Calculated quantities: minimum direct gap and ionisation energy. Set: 12 single layers. Method: HSE06. Program: VASP 6.6.1. Structures used in these calculations had been relaxed with LDA.

```
crystal   minimum direct gap (eV)  ionisation energy (eV)
ZrO2                        6.683                     8.9
TiO2                        4.636                     9.4
ZrS2                        2.598                     6.9
WMoS4                       2.438                     6.2
TiPbBr6                     2.367                     7.2
SnS                         1.844                     5.0
Bi2Te3                      1.825                     5.7
Bi2Se3                      1.798                     6.3
Zr2PtSe6                    1.552                     5.6
Cd2SeS                      1.438                     5.4
TaVPbS6                     1.271                     6.4
Sb2Se3                      1.185                     5.5
```

Of all entries, ZrO2 has the largest minimum direct gap, 6.683 eV, and Sb2Se3 the smallest, 1.185 eV. On the whole, minimum direct gap follows ionisation energy. Entries with a higher ionisation energy mostly show a larger minimum direct gap. TaVPbS6 and SnS deviate from this tendency. TaVPbS6 has the higher ionisation energy of the two (6.4 eV against 5.0 eV), yet its minimum direct gap is smaller than that of SnS (1.271 eV against 1.844 eV). Mean minimum direct gap: 3.611 eV for the 3 crystals that contain zirconium, 2.089 eV for the remaining crystals.